The table below listed the formation energy and band gap of 12 crystals that contain iodine, all calculated with PBE in VASP 6.6.1.

```
crystal             formation energy (eV/atom)  band gap (eV)
Cd4CI4 (I4/mmm)                         0.1728            0.0
Cs2AuBiI6 (P4/mmm)                     -0.8770            0.0
Ba3As4P2I4 (P3m1)                      -0.4755            0.0
Ca3As4P2I4 (P3m1)                      -0.2796            0.0
GaTlBiI (P6_3mc)                       -0.0439            0.0
CsSnI2Cl (P4/mmm)                      -1.1931            0.5
CaCdAsI (Pmm2)                         -0.7662            1.1
YBi2IO4 (P4/mmm)                       -1.9655            1.3
Cs4SnPb3I12 (Pm)                       -1.1454            2.2
ZnTl2I4 (P2_1)                         -0.7618            3.0
CsCaIBr2 (P4/mmm)                      -1.9531            4.1
Na4ICl3 (Pm-3m)                        -1.6651            4.4
```

As a rule, though not without exceptions, the crystals with the larger band gap were those with the lower formation energy. One exception was ZnTl2I4. Its band gap of 3.0 eV was larger than the 0.5 eV of CsSnI2Cl, but its formation energy of -0.7618 eV/atom was higher than the -1.1931 eV/atom of CsSnI2Cl.